### Crystals that contain niobium: Fermi velocity, formation energy and mean nearest-neighbour distance

The Fermi velocity, formation energy and mean nearest-neighbour distance given here for 15 crystals that contain niobium are computed values. They come from rSCAN calculations carried out with VASP. Unlike the other columns, the mean atomic mass is not computed. It is fixed by the composition.

\begin{tabular}{lrrrrr}
\hline
crystal & structure & mean atomic mass (u) & mean Fermi velocity (×10⁵ m/s) & formation energy (eV/atom) & mean nearest-neighbour distance (Å) \\
\hline
NbWSb2 & P-6m2 & 130.1 & 3.5 & 0.24 & 2.7505 \\
TaNb & CsCl type & 136.9 & 5.5 & 0.01 & 2.8663 \\
NbW & CsCl type & 138.4 & 8.2 & -0.01 & 2.7961 \\
NbW2 & I4/mmm & 153.5 & 8.5 & -0.05 & 2.7503 \\
TaNbNi2 & P4/mmm & 97.8 & 4.0 & -0.13 & 2.6883 \\
NbRuCN & P3m1 & 55.0 & 3.0 & -0.14 & 2.0939 \\
TaNbMo2 & P4/mmm & 116.4 & 7.4 & -0.17 & 2.7840 \\
NbCo2Rh & P4/mmm & 78.4 & 3.4 & -0.18 & 2.6089 \\
NbCrC2 & R-3m & 42.2 & 4.6 & -0.25 & 2.1525 \\
TaNbRu2 & P4/mmm & 119.0 & 4.2 & -0.32 & 2.7093 \\
NbNi2Rh & P4/mmm & 78.3 & 2.5 & -0.38 & 2.6098 \\
NbC & rock salt & 52.5 & 8.3 & -0.61 & 2.2500 \\
NbRhIr2 & P4/mmm & 145.1 & 6.4 & -0.66 & 2.7489 \\
TaNbC2 & P4/mmm & 74.5 & 8.9 & -0.68 & 2.2373 \\
TiNbN2 & Pmm2 & 42.2 & 2.9 & -1.49 & 2.1749 \\
\hline
\end{tabular}

The mean nearest-neighbour distance of TaNb is the largest in this set, at 2.8663 Å. At the other end, NbRuCN has a mean nearest-neighbour distance of 2.0939 Å. There is a tendency for mean nearest-neighbour distance and mean atomic mass to move in the same direction. Crystals with a larger mean nearest-neighbour distance mostly show a higher mean atomic mass. The trend does not hold for TaNb and NbW2. TaNb has a larger mean nearest-neighbour distance than NbW2 (2.8663 Å and 2.7503 Å). Its mean atomic mass of 136.9 u is still lower than the 153.5 u of NbW2. Another exception is found for TaNbMo2 and NbRhIr2. The mean nearest-neighbour distance of TaNbMo2 is larger, at 2.7840 Å compared with 2.7489 Å for NbRhIr2. Yet the mean atomic mass of TaNbMo2 is lower, at 116.4 u compared with 145.1 u.